Calculated values: outward shift of the neighbours, defect formation energy, maximum shift of a host atom and maximum atomic spin moment of point defects in crystals that contain oxygen

The table below lists outward shift of the neighbours, defect formation energy, maximum shift of a host atom and maximum atomic spin moment for 11 point defects in crystals that contain oxygen, calculated with PBEsol in the unnamed plane-wave code.

| crystal | crystal structure | defect | mean outward shift of neighbours (Å) | defect formation energy (eV) | max. shift of a host atom (Å) | max. spin moment of an atom (μB) |
|---|---|---|---|---|---|---|
| LaTaO4 | C2/c | La vacancy, cell of 23 atoms | 0.2 | 14.349 | 0.3 | 0.51 |
| SrSb2O6 | P-31m | Sb vacancy, cell of 26 atoms | 0.2 | 13.581 | 0.3 | 0.61 |
| Al2Ga2SnO8 | C2/m | Al vacancy, cell of 38 atoms | 0.2 | 12.502 | 0.3 | 0.47 |
| LuAsO4 | I4_1/amd | As vacancy, cell of 47 atoms | -0.4 | 8.738 | 1.8 | 0.27 |
| HfTi2NbO8 | Cmm2 | O vacancy (site 1 of 4), cell of 23 atoms | -0.1 | 6.337 | 0.2 | 0.37 |
| TiO2 | P4_2/mnm | Ti vacancy, −1% biaxial strain in the (001) plane, cell of 47 atoms | 0.2 | 5.626 | 0.4 | 0.74 |
| CrAg2O2 | P-3m1 | Ag-on-Cr antisite, cell of 35 atoms | 0.3 | 5.208 | 0.3 | 2.02 |
| V2Mn2O7 | C2/m | O vacancy (3-fold site), cell of 32 atoms | 0.2 | 4.500 | 0.4 | 3.74 |
| Mg6NiO8 | Fm-3m | Ni-on-Mg antisite, cell of 30 atoms | 0.0 | 4.316 | 0.0 | 1.55 |
| MnInO3 | P6_3/mmc | O vacancy (4-fold site), cell of 29 atoms | -0.1 | 4.262 | 0.1 | 3.27 |
| LiCr3O8 | Pnnm | O vacancy (site 1 of 3), cell of 47 atoms | 0.1 | 4.163 | 0.6 | 2.07 |

In most cases, the crystal with the larger maximum atomic spin moment has the lower defect formation energy. Compare the La vacancy in LaTaO4 with the As vacancy in LuAsO4: maximum atomic spin moment 0.51 μB against 0.27 μB, so the La vacancy in LaTaO4 has the larger maximum atomic spin moment. Its defect formation energy, 14.349 eV, is still higher than the 8.738 eV of the As vacancy in LuAsO4. Another case of this kind concerns the Sb vacancy in SrSb2O6 and the O vacancy in HfTi2NbO8. Of the two, the Sb vacancy in SrSb2O6 has the larger maximum atomic spin moment, 0.61 μB as opposed to 0.37 μB, whereas its defect formation energy is higher: 13.581 eV against 6.337 eV for the O vacancy in HfTi2NbO8. Maximum atomic spin moment ranges from 0.27 μB for the As vacancy in LuAsO4 to 3.74 μB for the O vacancy in V2Mn2O7.

The energies are for neutral defects, and atoms added or removed are exchanged with the pure elements.